### Computed density of states near the Fermi level and energy above the bulk across single layers

For 8 single layers we calculated the density of states near the Fermi level and energy above the bulk with optB88-vdW in SIESTA 5.4.2, and the results are in the table below.

```
crystal    DOS within 0.2 eV of the Fermi level (states/eV per atom)  energy above the bulk (J/m²)
YCI                                                            0.307                          0.33
FeCoO4                                                         0.607                          0.55
Ti2PTe2                                                        0.464                          0.39
TiCl3                                                          0.729                          0.38
In2Te3                                                         0.497                          0.44
FeClO                                                          0.932                          0.31
TiSe2                                                          0.327                          0.33
CdSiTe2Se                                                      0.417                          0.37
```

Of all crystals in the table, FeClO has the highest density of states near the Fermi level (0.932 states/eV per atom) and YCI the lowest density of states near the Fermi level (0.307 states/eV per atom). The density of states near the Fermi level and the energy above the bulk show no obvious trend against each other in this set.